## Single layers: minimum direct gap and electron affinity

This table holds calculated minimum direct gap and electron affinity for 10 single layers. The method is WC, the program GPAW.

| crystal | minimum direct gap (eV) | electron affinity (eV) |
|---|---|---|
| CsF | 4.68 | 0.694 |
| Tl2O | 0.71 | 4.177 |
| Ga6TeSe3S2 | 2.30 | 3.634 |
| GeO | 2.11 | 3.506 |
| Sn2SeS | 0.83 | 3.423 |
| RbF | 4.93 | 0.747 |
| PdTe2 | 1.31 | 3.880 |
| ZrPtS4 | 0.99 | 5.230 |
| PdS2 | 1.67 | 4.309 |
| KF | 5.26 | 0.735 |

- The electron affinity is largest for ZrPtS4 and smallest for CsF, at 5.230 eV and 0.694 eV.
- As a rule, where the minimum direct gap is larger, the electron affinity is smaller.
- Exceptions exist. For PdS2, the minimum direct gap is 1.67 eV and the electron affinity 4.309 eV, for Sn2SeS they are 0.83 eV and 3.423 eV, so the minimum direct gap of PdS2 is larger while its electron affinity is larger.